# Crystals of space group P-6m2: elastic constant C11, elastic constant C13 and mean nearest-neighbour distance

The table lists elastic constant C11, elastic constant C13 and mean nearest-neighbour distance for 14 crystals of space group P-6m2. All values were calculated with MACE-MPA-0 in MACE.

| crystal | C11 (GPa) | C13 (GPa) | mean nearest-neighbour distance (Å) |
|---|---|---|---|
| K3ICl2 | 26 | 8 | 3.29 |
| ScAl2Sb3 | 69 | 46 | 2.86 |
| La2CuAgSi2 | 124 | 38 | 2.74 |
| V3Cu3Sn2 | 170 | 66 | 2.59 |
| NbCo6W | 419 | 155 | 2.50 |
| Mn6NiIr | 338 | 44 | 2.50 |
| Co3Pd | 323 | 104 | 2.49 |
| Co2NiCu | 317 | 96 | 2.48 |
| MnCo3 | 321 | 89 | 2.46 |
| Al2Ni7Pb2 | 190 | 75 | 2.44 |
| Co4PtGe | 317 | 116 | 2.43 |
| ZrHf7N8 | 475 | 147 | 2.27 |
| Nb2WCN2 | 445 | 213 | 2.19 |
| AlGaIn2O6 | 255 | 115 | 1.98 |

Crystals with a higher elastic constant C13 mostly have a smaller mean nearest-neighbour distance. NbCo6W and Al2Ni7Pb2 break the trend. The elastic constant C13 is higher for NbCo6W (155 GPa) than for Al2Ni7Pb2 (75 GPa). The mean nearest-neighbour distance is larger for NbCo6W (2.50 Å) than for Al2Ni7Pb2 (2.44 Å). K3ICl2 has the largest mean nearest-neighbour distance in the table, 3.29 Å. The smallest mean nearest-neighbour distance belongs to AlGaIn2O6, with 1.98 Å. Some of these crystals exist only on paper. Calculations of this kind cannot tell which ones can be made.